### Table of density and mean nearest-neighbour distance for crystals that contain zinc

We calculated the density and mean nearest-neighbour distance of 17 crystals that contain zinc. The method was MACE-MPA-0, and the program was MACE. The results are in the table. The mean atomic mass came from the formula alone, not from the calculations.

| crystal | density (g/cm³) | mean atomic mass (u) | mean nearest-neighbour distance (Å) |
|---|---|---|---|
| ZrZnIr4 (F-43m) | 15.60 | 154.25 | 2.7352 |
| ZnNi6Ge (P4/mmm) | 8.92 | 61.27 | 2.5176 |
| HfZn5Ni (P4/mmm) | 8.35 | 80.58 | 2.5688 |
| ZnSnPb4Te6 (P-3m1) | 7.49 | 148.21 | 3.1663 |
| MgHf4ZnO10 (Amm2) | 7.32 | 60.23 | 2.0307 |
| Zn3WN4 (Pm) | 7.05 | 54.50 | 1.8978 |
| ZnTe (Cmcm) | 6.63 | 96.49 | 2.8915 |
| ZnCoTe2 (R3m) | 5.92 | 94.88 | 2.5537 |
| ZnAlGa3CdO8 (R3m) | 5.80 | 38.71 | 1.9848 |
| ZnCdSn2Sb4 (I-42m) | 5.51 | 112.78 | 2.7321 |
| Zn3HgSe2S2 (P3m1) | 5.43 | 77.35 | 2.4468 |
| ScZn2SbO6 (Fm-3m) | 5.18 | 39.35 | 2.1342 |
| MgZnO2 (Pmmn) | 5.10 | 30.42 | 2.1289 |
| ZnSe (R3m) | 5.04 | 72.18 | 2.4893 |
| Zn3Be3TeSe5 (Cm) | 4.79 | 62.14 | 2.3388 |
| Zn6TeSe2S3 (P3m1) | 4.69 | 64.50 | 2.4108 |
| Ca3ZnO (Pm-3m) | 2.94 | 40.32 | 2.6256 |

The largest mean nearest-neighbour distance belonged to ZnSnPb4Te6. It came to 3.1663 Å. The smallest belonged to Zn3WN4, at 1.8978 Å. A higher mean atomic mass generally went with a larger mean nearest-neighbour distance. This was a tendency, not a strict rule. Compare Zn3HgSe2S2 with Ca3ZnO. The mean atomic mass of Zn3HgSe2S2 was 77.35 u, that of Ca3ZnO was 40.32 u. The mean nearest-neighbour distance came to 2.4468 Å and 2.6256 Å. So the mean nearest-neighbour distance of Zn3HgSe2S2 was smaller, against the tendency.